## Crystals of space group P3m1: elastic constant C11, elastic constant C33 and shear modulus

Each row of the table is one of 19 crystals of space group P3m1. The columns give the elastic constant C11, elastic constant C33 and shear modulus. These are results of MACE-MPA-0 calculations in MACE.

| crystal | C11 (GPa) | C33 (GPa) | shear modulus (GPa) |
|---|---|---|---|
| Co3Ni2Ru | 365.23 | 372.8 | 98.97 |
| ZrTiNbN3 | 411.64 | 371.7 | 114.94 |
| SiPbC2 | 218.95 | 339.9 | 51.80 |
| Al2GaPt2 | 222.85 | 259.6 | 60.41 |
| Al4B4As3P5 | 133.46 | 235.5 | 39.90 |
| GaBPN | 196.99 | 229.5 | 59.76 |
| CuAgIrRu | 330.15 | 227.5 | 63.98 |
| GaBAsN | 164.05 | 200.2 | 49.78 |
| Mg3Zn2HgO6 | 159.71 | 173.1 | 30.80 |
| Si6GePb2C7 | 231.50 | 172.0 | 28.15 |
| GaBSbN | 83.98 | 162.9 | 26.15 |
| CaZn3O4 | 150.17 | 162.1 | 23.09 |
| CoNi2Pt3Si3 | 254.91 | 162.0 | 19.33 |
| AlInCu2O4 | 153.93 | 155.3 | 13.07 |
| InAuPdSn | 89.93 | 152.0 | 18.85 |
| AlIn2P3 | 131.19 | 142.0 | 33.23 |
| Al2GaSbP2 | 122.48 | 142.0 | 34.38 |
| Zn2SeO | 88.73 | 130.7 | 16.30 |
| Co2Ag5Pd2Sn3 | 151.27 | 123.8 | 14.60 |

The shear modulus and the elastic constant C33 tend to rise together. There may be exceptions. Compare Al2GaSbP2 with CaZn3O4. Al2GaSbP2 has a shear modulus of 34.38 GPa, CaZn3O4 one of 23.09 GPa. Still, Al2GaSbP2 has a lower elastic constant C33, with 142.0 GPa against 162.1 GPa.